## Crystals of space group I4/mmm: transverse speed of sound, c-axis product of resistivity and mean free path, shear modulus and elastic constant C44

7 crystals of space group I4/mmm, each with its transverse speed of sound, c-axis product of resistivity and mean free path, shear modulus and elastic constant C44. The numbers come from my r2SCAN calculations in the unnamed plane-wave code.

| crystal | transverse speed of sound (km/s) | c-axis product of resistivity and mean free path (×10⁻¹⁶ Ω m²) | shear modulus (GPa) | C44 (GPa) |
|---|---|---|---|---|
| Ti2VCN2 | 6.089 | 29.969 | 205 | 180 |
| ZrV2C3 | 5.451 | 8.327 | 181 | 169 |
| HfTi2N3 | 4.620 | 23.074 | 181 | 150 |
| Zr3CN2 | 5.007 | 17.227 | 176 | 160 |
| ZrCo2Si2 | 4.356 | 8.704 | 126 | 129 |
| TaMo2 | 3.020 | 10.634 | 115 | 101 |
| Al3Ag | 2.507 | 7.432 | 30 | 19 |

Of all entries, Ti2VCN2 has the largest c-axis product of resistivity and mean free path (29.969 ×10⁻¹⁶ Ω m²) and Al3Ag the smallest (7.432 ×10⁻¹⁶ Ω m²). Crystals with a larger c-axis product of resistivity and mean free path mostly have a higher shear modulus too. One exception: TaMo2 has a larger c-axis product of resistivity and mean free path than ZrV2C3, 10.634 ×10⁻¹⁶ Ω m² against 8.327 ×10⁻¹⁶ Ω m², but its shear modulus is lower, 115 GPa against 181 GPa. Mean c-axis product of resistivity and mean free path: 23.423 ×10⁻¹⁶ Ω m² for the 3 crystals that contain nitrogen, 8.774 ×10⁻¹⁶ Ω m² for the rest.